### Worked example: the density of states near the Fermi level and Fermi velocity of crystals of three elements

The following table gives calculated values for the density of states near the Fermi level and Fermi velocity of 11 crystals of three elements. The calculations were carried out in FLEUR MaX-R8.1 with PBE. It should be mentioned that the crystal structures were taken from an earlier relaxation with PBEsol. The column of mean atomic masses requires no calculation of this kind, since it is determined by the formula alone.

| crystal | structure | mean atomic mass (u) | DOS within 0.2 eV of the Fermi level (states/eV per atom) | mean Fermi velocity (×10⁵ m/s) |
|---|---|---|---|---|
| CdCuO2 | P-4m2 | 52.0 | 0.25 | 4.79 |
| Li2InAg | F-43m | 59.1 | 0.32 | 10.42 |
| MoSiC | I4mm | 45.3 | 0.41 | 4.77 |
| MnGa2Co | P4/mmm | 63.3 | 0.44 | 4.34 |
| ZnCdTe2 | R-3m | 108.2 | 0.45 | 5.77 |
| Cu2PdSn | P-6m2 | 88.1 | 0.45 | 7.55 |
| Cu2TeSe | P-6m2 | 83.4 | 0.55 | 6.77 |
| BaMnAu2 | P4/mmm | 146.6 | 0.65 | 4.71 |
| TaNbRu2 | P4/mmm | 119.0 | 0.87 | 3.97 |
| PtRu2W | Heusler | 145.3 | 1.03 | 3.84 |
| Mn2CoNi | P2/m | 56.9 | 1.59 | 2.56 |

Of the crystals in the table, Li2InAg has the highest Fermi velocity, 10.42 ×10⁵ m/s, and Mn2CoNi has the lowest, 2.56 ×10⁵ m/s. The table suggests an inverse connection between density of states near the Fermi level and Fermi velocity. Crystals with a higher density of states near the Fermi level usually show a lower Fermi velocity. Not every crystal fits this picture. For Cu2PdSn the density of states near the Fermi level is 0.45 states/eV per atom, which is higher than the 0.25 states/eV per atom of CdCuO2, but for CdCuO2 the Fermi velocity is 4.79 ×10⁵ m/s, and that of Cu2PdSn, 7.55 ×10⁵ m/s, is higher.